# Table of density, volume per atom and Fermi velocity for crystals that contain vanadium

Each row gives one of 17 crystals that contain vanadium. The columns hold the density, volume per atom and Fermi velocity, as calculated with vdW-DF-cx in SIESTA 5.4.2.

```
crystal,density (g/cm³),volume per atom (Å³),mean Fermi velocity (×10⁵ m/s)
NbVSi2 (Immm),5.8,14.323,5.3
VMo (Cmmm),8.5,14.281,5.3
VMn (CsCl type),7.6,11.511,5.1
VSi2 (I4/mmm),4.6,12.809,5.1
VB2 (P6/mmm),5.1,7.811,5.0
VC (rock salt),5.9,8.860,4.8
ZrVSi2 (Immm),5.3,15.553,4.7
VN (P4/nmm),6.3,8.608,4.6
NbV (Cmmm),7.7,15.491,4.1
Ta2VMn (P2/m),13.0,14.880,3.9
VAl (Cmmm),4.6,14.050,3.7
VH2 (fluorite),4.8,6.082,3.5
ZrV (Cmmm),6.7,17.526,3.4
VS2 (CdI2 type),3.8,16.556,3.3
ZrVSiGe (Pmm2),6.2,16.240,3.1
V2MnFe (P4/mmm),7.7,11.528,2.5
NbVC (P3m1),7.0,12.372,2.5
```

VSi2 and VB2 match closely in Fermi velocity (5.1 ×10⁵ m/s, 5.0 ×10⁵ m/s). Their volume per atom values of 12.809 Å³ and 7.811 Å³ do not. These data show no clear trend of volume per atom with Fermi velocity.